Crystals that contain silicon compared by density and mean nearest-neighbour distance

This table holds density and mean nearest-neighbour distance for 9 crystals that contain silicon. The values come from PET-MAD-S 1.6+D3(BJ) calculations run in UPET. The column for mean atomic mass is taken from the formula, not from the calculations.

| crystal | density (g/cm³) | mean atomic mass (u) | mean nearest-neighbour distance (Å) |
|---|---|---|---|
| SiO2 (P3_121) | 2.69 | 20 | 1.61 |
| WSi2 (P6_222) | 10.18 | 80 | 2.55 |
| TiSiS4 (P-4m2) | 2.53 | 34 | 2.22 |
| Si2SnN4 (Imma) | 5.61 | 33 | 1.86 |
| HfSiS (P4/nmm) | 8.10 | 80 | 2.58 |
| SiS2 (CdI2 type) | 2.86 | 31 | 2.30 |
| ZnSiAsP (I2_12_12_1) | 4.17 | 50 | 2.31 |
| Ti3SiO8 (P2/m) | 4.30 | 25 | 1.86 |
| Si4GeC5 (P3m1) | 3.86 | 25 | 1.89 |

In most pairs, the crystal with the larger mean nearest-neighbour distance also has the higher mean atomic mass. Si4GeC5 and Si2SnN4 go against this. The mean nearest-neighbour distance is 1.89 Å for Si4GeC5 and 1.86 Å for Si2SnN4, while the mean atomic mass is 25 u for Si4GeC5 and 33 u for Si2SnN4, so Si4GeC5 has the lower mean atomic mass despite its larger mean nearest-neighbour distance. The mean nearest-neighbour distance ranges from 1.61 Å for SiO2 up to 2.58 Å for HfSiS.